The table collects HSE06@PBE results from GPAW for the minimum direct gaps of 6 crystals of space group Pm. A relaxation with PBEsol provides the crystal structures used here. Only the mean atomic mass derives from the formula itself, not from the calculations.

| crystal | mean atomic mass (u) | minimum direct gap (eV) |
|---|---|---|
| ZnBe3O4 | 20 | 5.70 |
| Zn3CdS4 | 55 | 2.91 |
| Zn3CdSe4 | 78 | 2.00 |
| Zn3CdTe4 | 102 | 1.89 |
| Zn3CdSO3 | 49 | 1.48 |
| Cd3HgTe4 | 131 | 1.07 |

A higher mean atomic mass largely goes together with a smaller minimum direct gap, though not for every pair of crystals. The tendency does not hold for Zn3CdSe4 and Zn3CdSO3. With a mean atomic mass of 78 u, Zn3CdSe4 exceeds Zn3CdSO3 (49 u) in this respect, but its minimum direct gap of 2.00 eV is larger than that of Zn3CdSO3, which is 1.48 eV.